For 11 point defects in crystals that contain tellurium, the maximum atomic spin moment and density of states near the Fermi level were computed at the PBE level with the unnamed code. The results are collected in the table.

```json
[
  {"crystal": "Zr6MnTe2", "crystal structure": "P-62m", "defect": "Mn-on-Te antisite, cell of 27 atoms", "max. spin moment of an atom (μB)": 3.2, "DOS within 0.4 eV of the Fermi level (states/eV per atom)": 1.0},
  {"crystal": "CrNiTe2", "crystal structure": "P-3m1", "defect": "5.56% Sb", "max. spin moment of an atom (μB)": 3.0, "DOS within 0.4 eV of the Fermi level (states/eV per atom)": 0.7},
  {"crystal": "Mn3NiTe4", "crystal structure": "P2/m", "defect": "6.25% Sb", "max. spin moment of an atom (μB)": 3.8, "DOS within 0.4 eV of the Fermi level (states/eV per atom)": 0.7},
  {"crystal": "FeTe2", "crystal structure": "Pnnm", "defect": "Te interstitial, cell of 25 atoms", "max. spin moment of an atom (μB)": 0.4, "DOS within 0.4 eV of the Fermi level (states/eV per atom)": 0.7},
  {"crystal": "MnNiTeSe", "crystal structure": "P3m1", "defect": "25% P", "max. spin moment of an atom (μB)": 3.3, "DOS within 0.4 eV of the Fermi level (states/eV per atom)": 0.6},
  {"crystal": "MgTiSnTe4", "crystal structure": "–", "defect": "Sn-on-Mg antisite, sheet, cell of 28 atoms", "max. spin moment of an atom (μB)": 0.5, "DOS within 0.4 eV of the Fermi level (states/eV per atom)": 0.5},
  {"crystal": "Mn3PdTe4", "crystal structure": "C2/m", "defect": "Ni-doped, cell of 32 atoms", "max. spin moment of an atom (μB)": 3.9, "DOS within 0.4 eV of the Fermi level (states/eV per atom)": 0.5},
  {"crystal": "Bi2Te", "crystal structure": "P-3m1", "defect": "Fe-doped, cell of 36 atoms", "max. spin moment of an atom (μB)": 2.6, "DOS within 0.4 eV of the Fermi level (states/eV per atom)": 0.5},
  {"crystal": "Fe2TeO6", "crystal structure": "P4_2/mnm", "defect": "Nb-doped, cell of 36 atoms", "max. spin moment of an atom (μB)": 3.5, "DOS within 0.4 eV of the Fermi level (states/eV per atom)": 0.5},
  {"crystal": "MnTe", "crystal structure": "NiAs type", "defect": "Te vacancy, cell of 35 atoms", "max. spin moment of an atom (μB)": 4.1, "DOS within 0.4 eV of the Fermi level (states/eV per atom)": 0.4},
  {"crystal": "NaSc2AgTe2Se2", "crystal structure": "P4/mmm", "defect": "Ni-doped, cell of 32 atoms", "max. spin moment of an atom (μB)": 0.8, "DOS within 0.4 eV of the Fermi level (states/eV per atom)": 0.3}
]
```

- For these crystals, the density of states near the Fermi level cannot be judged from the maximum atomic spin moment, as no clear trend is seen.
- Averaged over the 5 crystals that contain manganese, the maximum atomic spin moment is 3.7 μB. For the other crystals the average is 1.8 μB.
- Among the crystals listed, the Te vacancy in MnTe has the largest maximum atomic spin moment, at 4.1 μB, and the Te interstitial in FeTe2 the smallest, at 0.4 μB.